### Crystals of space group Pm-3m, calculated band gap and effective hole mass

For 14 crystals of space group Pm-3m, band gap and effective hole mass were calculated with LDA using FLEUR. The results are tabulated below. Structural relaxation preceded these calculations and was done with PBEsol. Unlike the other columns, the mean atomic mass comes from the formula alone.

| crystal | band gap (eV) | mean atomic mass (u) | hole mass (mₑ) |
|---|---|---|---|
| RbLi3I4 | 3.22 | 76.74 | 0.7 |
| Li4ClF3 | 7.25 | 15.03 | 1.2 |
| Na4Br3Cl | 4.03 | 45.89 | 1.0 |
| Ca3SbN | 0.32 | 51.20 | 0.1 |
| CsK3H4 | 2.17 | 31.78 | 0.7 |
| Li4Cl3F | 5.56 | 19.14 | 1.5 |
| Ba3SrF8 | 6.29 | 54.30 | 2.9 |
| KNa3I4 | 3.26 | 76.96 | 0.8 |
| Ca3PN | 0.67 | 33.04 | 0.2 |
| BaSr3F8 | 6.31 | 46.01 | 2.6 |
| Rb3LiI4 | 3.11 | 96.37 | 0.9 |
| KAg3Br4 | 0.50 | 85.29 | 0.6 |
| Ca3BiN | 0.30 | 68.64 | 0.1 |
| Mg3PH3 | 2.07 | 15.27 | 0.7 |

Separating the 4 crystals that contain fluorine gives a mean effective hole mass of 2.0 mₑ for them and 0.6 mₑ for the rest. Crystals with a larger band gap mostly have a larger effective hole mass. Against this tendency, Li4ClF3 has a larger band gap than Ba3SrF8 (7.25 eV against 6.29 eV) and still a smaller effective hole mass (1.2 mₑ against 2.9 mₑ).